Here we look at 11 crystals that contain nitrogen. For each of them the table gives the minimum direct gap and effective hole mass, calculated with GLLB-SC in GPAW. These calculations start from structures that had been relaxed with PBE, not with the method used for the values themselves.

<table>
<tr><th>crystal</th><th>minimum direct gap (eV)</th><th>hole mass (mₑ)</th></tr>
<tr><td>GaInN2 (Pmn2_1)</td><td>1.018</td><td>0.25</td></tr>
<tr><td>AlIn3N4 (Pm)</td><td>1.033</td><td>0.28</td></tr>
<tr><td>AlGa3In2N6 (Cm)</td><td>1.975</td><td>0.46</td></tr>
<tr><td>Al5InN6 (P3m1)</td><td>2.578</td><td>0.81</td></tr>
<tr><td>Sc3InN4 (C2/m)</td><td>2.862</td><td>0.70</td></tr>
<tr><td>Ca3Ga2N4 (C2/c)</td><td>3.632</td><td>0.71</td></tr>
<tr><td>Sc4Ga3BN8 (Pm)</td><td>3.662</td><td>1.26</td></tr>
<tr><td>Ga3AlN4 (Pc)</td><td>3.674</td><td>0.47</td></tr>
<tr><td>Si3Ge3N8 (Imm2)</td><td>3.805</td><td>0.67</td></tr>
<tr><td>Hf3Si3N8 (R3)</td><td>4.877</td><td>2.64</td></tr>
<tr><td>Si3N4 (P6_3/m)</td><td>7.276</td><td>1.07</td></tr>
</table>

Crystals with a larger minimum direct gap tend to have a larger effective hole mass as well. We should not read too much into this tendency. For Ga3AlN4 the minimum direct gap is 3.674 eV and for Al5InN6 it is 2.578 eV, so Ga3AlN4 has the larger minimum direct gap. Its effective hole mass, however, is smaller, at 0.47 mₑ against 0.81 mₑ. Among the crystals, 3 contain silicon. Their mean minimum direct gap is 5.319 eV, against 2.554 eV for the other crystals.